## Table of volume per atom and density of states near the Fermi level for crystals of three elements

This page collects the volume per atom and density of states near the Fermi level of 12 crystals of three elements, as calculated with PBEsol in GPAW 26.7.0.

| crystal | volume per atom (Å³) | DOS within 0.2 eV of the Fermi level (states/eV per atom) |
|---|---|---|
| CoPtB (Ima2) | 10.4 | 0.90 |
| LuSc2N3 (P-3m1) | 11.8 | 0.04 |
| TaNbMn4 (F-43m) | 12.8 | 1.54 |
| TiWO5 (Amm2) | 12.9 | 0.09 |
| NiAgIr2 (P4mm) | 13.8 | 1.03 |
| Al6FeMo (C2/m) | 14.2 | 0.55 |
| Si5GeC2 (Cm) | 15.2 | 0.28 |
| WMoO5 (I4mm) | 17.5 | 0.39 |
| LiPdSn2 (Heusler) | 18.6 | 0.46 |
| TaInAs (C2) | 18.8 | 0.47 |
| Au4TeSe5 (I4/m) | 20.8 | 0.41 |
| Si5GeSn2 (P3m1) | 23.7 | 0.21 |

Across these crystals, the volume per atom and the density of states near the Fermi level do not appear to be related in any obvious way.